Computed bulk modulus and longitudinal speed of sound of selected crystals that contain tin

The bulk modulus and longitudinal speed of sound shown for the following 15 crystals that contain tin were obtained by calculation, with PBEsol as the method and VASP as the code.

| crystal | structure | bulk modulus (GPa) | longitudinal speed of sound (km/s) |
|---|---|---|---|
| NaSn3 | Cu3Au type | 44.24 | 3.16 |
| CsSnF3 | cubic perovskite | 47.89 | 3.82 |
| SnP | P-3m1 | 49.05 | 3.80 |
| Sn3SeS2 | P-3m1 | 59.42 | 4.29 |
| BaTi2SnO6 | Pmm2 | 75.34 | 4.94 |
| Sn3PbF8 | Pm-3m | 79.11 | 4.26 |
| Si7Sn | R3m | 81.94 | 6.90 |
| Sn3N4 | P6_3/m | 113.87 | 5.15 |
| Ru2SnSeS2 | Pc | 138.01 | 5.76 |
| ZnSnN2 | P3m1 | 141.00 | 5.83 |
| ScZnAlSnN4 | Pm | 156.01 | 6.87 |
| MnNi6Sn | Fm-3m | 191.28 | 5.71 |
| SiSn2N4 | spinel | 217.53 | 7.85 |
| HfSi2SnO8 | Immm | 248.89 | 7.99 |
| Si3SnO8 | P2 | 271.83 | 9.50 |

On the whole, the longitudinal speed of sound and the bulk modulus rise together: a higher longitudinal speed of sound mostly goes with a higher bulk modulus. The trend does not hold for Si7Sn and MnNi6Sn. Although Si7Sn has a higher longitudinal speed of sound (6.90 km/s versus 5.71 km/s), its bulk modulus is lower, at 81.94 GPa compared with 191.28 GPa. Among these crystals, Si3SnO8 has the highest longitudinal speed of sound (9.50 km/s) and NaSn3 the lowest (3.16 km/s).